We calculate the surface energy, band gap and mean nearest-neighbour distance of 12 films with (100) faces with r2SCAN, using VASP, and collect the results in the table below.

```
crystal         crystal structure    film  surface energy (J/m²)  band gap (eV)  mean nearest-neighbour distance (Å)
CO2(100)                 P4_12_12   8.1 Å                   0.22          5.347                               1.3065
HfSiO4(100)               P-42_1m   9.0 Å                   0.63          5.192                               1.7281
HfO2(100)                I4_1/amd   4.0 Å                   1.09          4.844                               1.9639
Ga2O3(100)                   C2/m  11.9 Å                   0.68          2.863                               1.8679
Zn2CdS3(100)               Cmc2_1  17.8 Å                   0.47          2.564                               2.3395
AlGa2P3(100)                   C2  11.6 Å                   1.01          1.499                               2.3390
Al2Ga3Sb5(100)               Imm2   4.3 Å                   0.50          1.398                               2.6094
Al2B3As5(100)                  C2   8.2 Å                   1.53          0.878                               2.1777
HfSiSe(100)                P4/nmm   3.6 Å                   1.01          0.000                               2.5309
NiRuSi2(100)                 P2_1  13.7 Å                   2.61          0.000                               2.3418
TiAl(100)                  P4/nmm   5.6 Å                   1.63          0.000                               2.6968
NiPdGe2(100)               Pmn2_1   5.3 Å                   1.26          0.000                               2.3565
```

Among the crystals, TiAl(100) reaches the largest mean nearest-neighbour distance with 2.6968 Å, while CO2(100) shows the smallest mean nearest-neighbour distance with 1.3065 Å. The band gap and the mean nearest-neighbour distance tend to run in opposite directions: where the band gap is larger, the mean nearest-neighbour distance is usually smaller. A case that does not fit is the comparison of Al2Ga3Sb5(100) (band gap 1.398 eV, mean nearest-neighbour distance 2.6094 Å) with NiRuSi2(100) (band gap 0.000 eV, mean nearest-neighbour distance 2.3418 Å), where the larger band gap is accompanied by a larger mean nearest-neighbour distance. Zn2CdS3(100) and Al2B3As5(100) also depart from the tendency. Zn2CdS3(100) has the larger band gap of the two, at 2.564 eV against 0.878 eV, yet its mean nearest-neighbour distance of 2.3395 Å is larger than the 2.1777 Å of Al2B3As5(100).